Calculated Fermi velocity and density of states near the Fermi level of crystals of three elements

For 9 crystals of three elements, the Fermi velocity and density of states near the Fermi level were calculated with r2SCAN using the unnamed code. The results are given in the table below. Before the properties were calculated, each structure had been relaxed at the LDA level. Unlike the other columns, the mean atomic mass was derived from the chemical formula rather than from the calculations.

| crystal | mean Fermi velocity (×10⁵ m/s) | mean atomic mass (u) | DOS within 0.2 eV of the Fermi level (states/eV per atom) |
|---|---|---|---|
| MnZnS2 (P4/mmm) | 6.177 | 46.1 | 0.19 |
| Nb2CN (R-3m) | 7.720 | 53.0 | 0.29 |
| SiPb2C (R3m) | 7.006 | 113.6 | 0.30 |
| Cu2SeO (C2) | 4.836 | 55.5 | 0.41 |
| Mn2SeO (I-4m2) | 2.188 | 51.2 | 0.42 |
| CoNiP2 (P4/mmm) | 4.454 | 44.9 | 0.52 |
| CoNiCu2 (P4mm) | 3.935 | 61.2 | 0.63 |
| Mn2CoPd (Pmmm) | 3.466 | 68.8 | 0.75 |
| FeCo2Pt (C2/m) | 3.387 | 92.2 | 0.82 |

The Fermi velocity was highest for Nb2CN (7.720 ×10⁵ m/s) and lowest for Mn2SeO (2.188 ×10⁵ m/s). The Fermi velocity tended to be lower where the density of states near the Fermi level was higher, with some exceptions. For CoNiCu2 and Mn2SeO, the relation was reversed: CoNiCu2 had the higher density of states near the Fermi level (0.63 states/eV per atom, compared with 0.42 states/eV per atom), yet its Fermi velocity (3.935 ×10⁵ m/s) was higher than that of Mn2SeO (2.188 ×10⁵ m/s).